**Listing of density, volume per atom and formation energy for crystals that contain tungsten**

Runs with LAK in VASP give the density, volume per atom and formation energy of 17 crystals that contain tungsten shown below.

| crystal | density (g/cm³) | volume per atom (Å³) | formation energy (eV/atom) |
|---|---|---|---|
| NbWSi3Ge (Cm) | 8.2 | 14.6 | -0.189 |
| Al3W (I4/mmm) | 7.3 | 15.1 | -0.119 |
| V2WN3 (P-62c) | 9.7 | 9.3 | -0.962 |
| WPbO4 (I4_1/a) | 8.2 | 15.4 | -2.265 |
| Sr2WTeO8 (I-4) | 5.7 | 15.1 | -2.520 |
| TaWMoN3 (R3) | 13.1 | 10.6 | -0.557 |
| WSiGe (I4mm) | 10.9 | 14.4 | 0.033 |
| TiWSiC3 (P3m1) | 6.6 | 12.4 | 0.086 |
| NbWSi2Ge2 (Cmmm) | 8.8 | 15.1 | -0.095 |
| NbAlW2 (Heusler) | 12.2 | 16.6 | 0.148 |
| HfW2MoSi5 (Cm) | 9.8 | 14.8 | -0.138 |
| WMoO6 (P4mm) | 5.4 | 14.3 | -2.280 |
| Ba2WTeO8 (I-4) | 5.7 | 17.2 | -2.504 |
| TaNbW2 (F-43m) | 15.3 | 17.4 | -0.019 |
| W2Si3Ge (Amm2) | 10.4 | 13.9 | -0.083 |
| CuW (CsCl type) | 14.7 | 14.0 | 0.725 |
| W2SiGe (Cmmm) | 12.9 | 15.1 | 0.498 |

As a rule, where the density is higher, the formation energy is higher too. Exceptions exist, among them TaWMoN3 and TiWSiC3. The density of TaWMoN3 is higher (13.1 g/cm³ versus 6.6 g/cm³), while its formation energy is lower (-0.557 eV/atom versus 0.086 eV/atom). Compare also V2WN3 with Al3W: the higher density belongs to V2WN3 at 9.7 g/cm³, against 7.3 g/cm³ for Al3W, yet V2WN3 has the lower formation energy, -0.962 eV/atom against -0.119 eV/atom. The density ranges from 5.4 g/cm³ for WMoO6 to 15.3 g/cm³ for TaNbW2. Splitting the table gives a mean density of 6.2 g/cm³ for the 4 crystals that contain oxygen and 10.8 g/cm³ for the rest. Not every crystal here is known to be makeable. Calculations of this kind cannot settle that, and some of the structures exist only on paper.